For 8 point defects in crystals that contain oxygen, the gap between filled and empty levels and maximum atomic spin moment were calculated with PBE+D3(BJ) in GPAW, and the table gathers the results. The structures themselves come from an earlier relaxation with PBEsol.

```
crystal      crystal structure                        defect  gap between filled and empty levels (eV)  max. spin moment of an atom (μB)
LiAl10CuO16               P2/m    Zn-doped, cell of 28 atoms                                       0.3                               0.6
SiO2                  P4_12_12  Si vacancy, cell of 23 atoms                                       0.9                               0.6
SiGeN2O                     Cm     P-doped, cell of 30 atoms                                       1.0                               0.3
Sr2In2O5                  Ima2                         10% P                                       0.1                               0.3
AlGaO3                     R32                      12.5% Ge                                       0.0                               0.2
ZnSiO3                     R32  Si vacancy, cell of 39 atoms                                       0.0                               0.2
Si2GeO6                     C2                         25% B                                       0.1                               0.2
CO2                   P4_12_12                         25% B                                       0.0                               0.1
```

In most rows, maximum atomic spin moment and gap between filled and empty levels move together: a larger maximum atomic spin moment usually comes with a larger gap between filled and empty levels. Zn-doped LiAl10CuO16 and P-doped SiGeN2O do not fit the pattern. The maximum atomic spin moment of Zn-doped LiAl10CuO16, 0.6 μB, is larger than that of P-doped SiGeN2O, 0.3 μB, but its gap between filled and empty levels is smaller: 0.3 eV versus 1.0 eV. The 4 crystals that contain silicon have a mean gap between filled and empty levels of 0.5 eV, against 0.1 eV for the rest.